Table of mean nearest-neighbour distance, surface energy and work function for films that contain silicon

Each of the 18 films that contain silicon in the table was calculated with PBEsol in VASP 6.6.1, and the columns give the resulting mean nearest-neighbour distance, surface energy and work function.

```
crystal          crystal structure    film  mean nearest-neighbour distance (Å)  surface energy (J/m²)  work function (eV)
ZrSiSe(101)                 P4/nmm  13.2 Å                                 2.65                  1.575               5.041
PtIrSi2(100)                Pmn2_1   7.1 Å                                 2.34                  2.190               4.956
NiSi(100)                     Pnma   5.1 Å                                 2.26                  2.383               4.918
CoCuSi2(100)                Pmn2_1   8.5 Å                                 2.25                  1.966               4.783
NbCoNiSi2(100)               I-4m2   7.1 Å                                 2.28                  2.711               4.732
HfCoNiSi2(010)                C2/m   5.5 Å                                 2.31                  2.645               4.704
MgAl2Si2(11-20)              P-3m1   6.1 Å                                 2.55                  1.030               4.696
WMoSi4(010)                   Cmmm  11.7 Å                                 2.55                  2.729               4.502
Ti2SiGe3(100)                   C2   4.3 Å                                 2.55                  1.451               4.474
Pd4SiGe(100)                  C2/m   6.6 Å                                 2.41                  1.099               4.447
TiTaSi4(100)                  C2/m   6.8 Å                                 2.55                  1.728               4.424
TiSi(10-10)              NiAs type  11.8 Å                                 2.51                  1.487               4.331
PdSi(001)                     Pmmn  15.0 Å                                 2.44                  1.210               4.226
ScCoSi(010)                   Pnma   7.9 Å                                 2.37                  2.309               4.193
NbWSi4(010)                 P2_1/m   6.9 Å                                 2.56                  2.380               4.177
NbSi2(0001)                 P6_422  13.1 Å                                 2.57                  2.523               4.089
HfPtSi2(010)                Pmc2_1  20.4 Å                                 2.53                  2.674               3.475
HfSi(100)                     Pnma  13.6 Å                                 2.55                  2.716               2.842
```

Across the table, knowing the surface energy of a crystal says little about its work function. Of all entries, WMoSi4(010) has the highest surface energy, 2.729 J/m², and MgAl2Si2(11-20) the lowest, 1.030 J/m².